Maximum atomic spin moments of crystals of space group C2/m that contain oxygen

SIESTA was used to calculate the maximum atomic spin moments of 9 crystals of space group C2/m that contain oxygen with BLYP, and the results were entered in the table. The geometries used here came from an earlier relaxation with PBE. The mean atomic mass came from the formula alone and needed no calculation.

```
crystal    max. spin moment of an atom (μB)  mean atomic mass (u)
TiNbV2O8                              1.337                    31
MnCdO2                                4.434                    50
MgMnO2                                4.464                    28
TiNbMo2O8                             0.714                    38
Hf2TiNbO8                             0.521                    52
MnZnO2                                4.468                    38
Fe3P2O10                              3.803                    26
CaMnO2                                4.509                    32
NaFeO2                                3.833                    28
```

Of the crystals listed, CaMnO2 had the largest maximum atomic spin moment, 4.509 μB, and Hf2TiNbO8 had the smallest maximum atomic spin moment, 0.521 μB. No clear relation between the mean atomic mass and the maximum atomic spin moment appeared in this table. The 3 crystals that contain niobium had a mean maximum atomic spin moment of 0.857 μB, the others a mean of 4.252 μB.

Calculations of this kind did not show whether all of these crystals can be made, and some of them exist only on paper.